Elemental crystals and their density of states near the Fermi level, mean nearest-neighbour distance and density

We ran MS2 calculations in VASP 6.6.1 on 13 elemental crystals, and what you see in the table are the resulting density of states near the Fermi level, mean nearest-neighbour distance and density.

<table>
<tr><th>crystal</th><th>DOS within 0.2 eV of the Fermi level (states/eV per atom)</th><th>mean nearest-neighbour distance (Å)</th><th>density (g/cm³)</th></tr>
<tr><td>Sc (bcc)</td><td>2.320</td><td>3.20</td><td>3.0</td></tr>
<tr><td>Ti (bcc)</td><td>2.233</td><td>2.80</td><td>4.7</td></tr>
<tr><td>Sn (diamond)</td><td>0.040</td><td>2.82</td><td>5.7</td></tr>
<tr><td>Zr (fcc)</td><td>1.438</td><td>3.19</td><td>6.6</td></tr>
<tr><td>Sb (bcc)</td><td>0.581</td><td>3.21</td><td>7.9</td></tr>
<tr><td>Nb (bcc)</td><td>1.524</td><td>2.86</td><td>8.5</td></tr>
<tr><td>Ni (fcc)</td><td>1.147</td><td>2.45</td><td>9.4</td></tr>
<tr><td>Co (hcp)</td><td>0.821</td><td>2.45</td><td>9.4</td></tr>
<tr><td>Pb (fcc)</td><td>0.489</td><td>3.48</td><td>11.5</td></tr>
<tr><td>Bi (bcc)</td><td>0.627</td><td>3.38</td><td>11.7</td></tr>
<tr><td>Rh (hcp)</td><td>1.622</td><td>2.67</td><td>12.5</td></tr>
<tr><td>Au (C2/m)</td><td>0.284</td><td>2.82</td><td>19.3</td></tr>
<tr><td>Pt (Cmcm)</td><td>1.538</td><td>2.70</td><td>21.6</td></tr>
</table>

For density, the two ends are Pt at 21.6 g/cm³ and Sc at 3.0 g/cm³. So here the density of states near the Fermi level doesn't follow the density in any obvious way.